# Change in volume per atom and gap between filled and empty levels of point defects in crystals that contain niobium

Below you'll find the change in volume per atom and gap between filled and empty levels of 7 point defects in crystals that contain niobium. Everything was calculated in Quantum ESPRESSO 7.5 at the LDA level.

\begin{tabular}{lrrrr}
\hline
crystal & crystal structure & defect & change in volume (\%) & gap between filled and empty levels (eV) \\
\hline
NbP & I4\_1md & 25\% Se & 2.4 & 0.00 \\
TaNbP2 & Imm2 & S-doped, +0.5\% biaxial strain in the (010) plane, cell of 36 atoms & -0.2 & 0.00 \\
NbAlO4 & Cmmm & As-doped, cell of 24 atoms & 6.6 & 0.05 \\
NbBO4 & I4\_1/amd & W-doped, cell of 36 atoms & 0.1 & 0.19 \\
NaNbO3 & R3c & Ta-doped, cell of 40 atoms & 0.0 & 2.69 \\
NbN & I4\_1md & 5.56\% Ge & 3.3 & 0.00 \\
TaNb3N4 & Pmm2 & 16.7\% Sb & 2.9 & 0.11 \\
\hline
\end{tabular}

If you try to line up gap between filled and empty levels against change in volume per atom here, no pattern really shows up.